Maximum shift of a host atom and outward shift of the neighbours of 13 germanium vacancies, from PBEsol calculations in GPAW.

```
crystal,crystal structure,defect,max. shift of a host atom (Å),mean outward shift of neighbours (Å)
Si5Ge6Sn,Cm,"Ge vacancy (site 4 of 6), cell of 35 atoms",2.08,-0.61
SiGe2,C2/m,"Ge vacancy (next to 2 Ge and 2 Si), +0.5% biaxial strain in the (001) plane, cell of 35 atoms",0.46,-0.25
Si2Ge,P3m1,"Ge vacancy (next to 4 Ge), cell of 47 atoms",0.41,-0.37
Si3Ge2Sn,P3m1,"Ge vacancy (site 1 of 2), cell of 23 atoms",0.31,-0.30
Si3Ge5,Pmm2,"Ge vacancy (site 3 of 4), +0.75% biaxial strain in the (100) plane, cell of 31 atoms",0.47,-0.35
Ge,P6_3/mmc,"Ge vacancy, cell of 35 atoms",0.46,-0.37
SiGe15,P3m1,"Ge vacancy (site 12 of 15), cell of 47 atoms",0.45,-0.44
SiGe2Sn,P3m1,"Ge vacancy (site 2 of 6), cell of 35 atoms",0.51,-0.51
WGe2,I4/mmm,"Ge vacancy, cell of 26 atoms",0.34,-0.04
Ge7C,P3m1,"Ge vacancy (site 5 of 7), cell of 31 atoms",0.55,-0.47
Ge5C,I-4m2,"Ge vacancy (site 2 of 3), cell of 29 atoms",0.53,-0.39
SiGe,R3m,"Ge vacancy (site 1 of 4), cell of 31 atoms",0.42,-0.27
Si7Ge9,Pm,"Ge vacancy (site 8 of 9), cell of 31 atoms",0.40,-0.35
```

On the whole, the larger the outward shift of the neighbours, the smaller the maximum shift of a host atom. An exception is the Ge vacancy in SiGe2: its outward shift of the neighbours is larger than that of the Ge vacancy in Si2Ge (−0.25 Å against −0.37 Å), yet its maximum shift of a host atom is larger (0.46 Å against 0.41 Å). Averaged over the 3 crystals that contain tin, outward shift of the neighbours is −0.47 Å. The remaining crystals average −0.33 Å.